**Computed outward shift of the neighbours and maximum shift of a host atom for a set of point defects in crystals that contain nitrogen**

For 8 point defects in crystals that contain nitrogen, the table gives the outward shift of the neighbours and maximum shift of a host atom as calculated with PET-MAD-S 1.6. The calculations were run in UPET.

| crystal | crystal structure | defect | mean outward shift of neighbours (Å) | max. shift of a host atom (Å) |
|---|---|---|---|---|
| YScAlN3 | P3m1 | Al-on-Sc antisite, cell of 24 atoms | -0.08 | 0.1 |
| YSc2N3 | P-3m1 | Sc-on-Y antisite, cell of 24 atoms | -0.06 | 0.1 |
| TiMoN | P31m | N vacancy (site 2 of 2), cell of 26 atoms | 0.01 | 0.1 |
| HfTiN2 | P4/mmm | Hf-on-Ti antisite, cell of 32 atoms | 0.02 | 0.1 |
| WMoN2 | Pmm2 | Mo-on-W antisite, cell of 32 atoms | 0.03 | 0.0 |
| ZrHfTi2N4 | R-3m | N vacancy (next to 3 Hf and 3 Ti), cell of 31 atoms | 0.03 | 0.1 |
| ZrHfTiN3 | Imm2 | Zr-on-Hf antisite, cell of 30 atoms | 0.03 | 0.0 |
| Al2PN | P3m1 | P-on-N antisite, cell of 72 atoms | 0.30 | 0.3 |

There is no clear connection here between the maximum shift of a host atom and the outward shift of the neighbours. Looking at the outward shift of the neighbours column, the P-on-N antisite in Al2PN comes out on top with 0.30 Å and the Al-on-Sc antisite in YScAlN3 at the bottom with -0.08 Å.